For 10 films with (11-20) faces that contain sulfur we calculated the mean nearest-neighbour distance and surface energy with SevenNet-0 in SevenNet, and the table collects those values.

| crystal | crystal structure | film | mean nearest-neighbour distance (Å) | surface energy (J/m²) |
|---|---|---|---|---|
| SnPb4Se3S2(11-20) | R-3m | 4.2 Å | 2.740 | 0.14 |
| Cd5Te4S(11-20) | R3m | 6.8 Å | 2.721 | 0.18 |
| ZnHgS2(11-20) | P3m1 | 5.9 Å | 2.361 | 0.21 |
| CsTmS2(11-20) | R-3m | 4.0 Å | 2.825 | 0.37 |
| BaAg2S2(11-20) | P-3m1 | 8.8 Å | 2.674 | 0.38 |
| Zn5Se2S3(11-20) | R3m | 5.8 Å | 2.321 | 0.39 |
| SrCaTeS(11-20) | R3m | 11.0 Å | 2.913 | 0.58 |
| KGdS2(11-20) | R-3m | 8.1 Å | 2.793 | 0.64 |
| Mg2ZnCdS4(11-20) | R-3m | 5.5 Å | 2.447 | 0.79 |
| NaGdSeS(11-20) | R3m | 6.1 Å | 2.748 | 0.79 |

If you try to match surface energy against mean nearest-neighbour distance, nothing systematic comes out here. The mean nearest-neighbour distance spans from 2.321 Å for Zn5Se2S3(11-20) up to 2.913 Å for SrCaTeS(11-20).